Electron affinity, band gap and ionisation energy of films with (11-20) faces

Here 6 films with (11-20) faces appear with their electron affinity, band gap and ionisation energy, each computed with PBE+D3 using CP2K. A relaxation with PBEsol provides the crystal structures used here.

```
crystal,crystal structure,film,electron affinity (eV),band gap (eV),ionisation energy (eV)
AlGaBi2(11-20),P3m1,4.5 Å,3.6,1.1,4.771
CaLiAlF6(11-20),P312,7.5 Å,2.3,6.3,8.589
CdHgTeSe(11-20),R3m,8.9 Å,4.1,1.0,5.173
Al2SbAs(11-20),P3m1,8.4 Å,3.9,1.3,5.173
Mg2Zn2TeSe3(11-20),–,"8 Å, Te at the surface",3.6,2.2,5.806
AlGaAsN(11-20),R3m,5.4 Å,4.7,0.3,5.024
```

The table shows a tendency for the electron affinity to decrease as the band gap increases. Al2SbAs(11-20) breaks the pattern relative to AlGaBi2(11-20). Its band gap is larger (1.3 eV against 1.1 eV), and still its electron affinity is larger (3.9 eV against 3.6 eV).